Below, 11 films with (111) faces are compared by their electron affinity and minimum direct gap, each calculated with r2SCAN as implemented in VASP. All calculations start from structures that had already been relaxed with PBE.

```
crystal        crystal structure                               film  electron affinity (eV)  minimum direct gap (eV)
K2PdCl6(111)               Fm-3m                             23.0 Å                   5.763                     1.44
Sr3H4Br2(111)                  –            10 Å, Br at the surface                   4.642                     3.68
Si3Br(111)                     –  10 Å, H-capped, Br at the surface                   4.483                     1.79
Si(111)                  diamond                   18.9 Å, H-capped                   3.807                     1.91
Ca2BrF3(111)                   –            13 Å, Br at the surface                   3.194                     4.72
Mg2Pb(111)          antifluorite                              8.0 Å                   3.088                     0.57
Ca2ClF3(111)                   –            13 Å, Cl at the surface                   2.968                     6.01
SrH2(111)                      –             10 Å, H at the surface                   2.377                     3.37
Ca2HF3(111)                    –             13 Å, H at the surface                   1.166                     5.46
SrF2(111)                      –             10 Å, F at the surface                   0.989                     7.18
BaF2(111)               fluorite                             18.0 Å                   0.747                     6.87
```

Broadly, crystals with a larger electron affinity tend to have a smaller minimum direct gap. Not every crystal follows this pattern. Compare Sr3H4Br2(111) and Mg2Pb(111), whose electron affinity values are 4.642 eV and 3.088 eV, respectively. Although the electron affinity of Sr3H4Br2(111) is larger, its minimum direct gap (3.68 eV) is larger than that of Mg2Pb(111) (0.57 eV). Among these crystals, SrF2(111) has the largest minimum direct gap at 7.18 eV, while Mg2Pb(111) has the smallest at 0.57 eV. On average, the minimum direct gap comes to 6.05 eV for the 5 crystals that contain fluorine and to 2.13 eV for the others.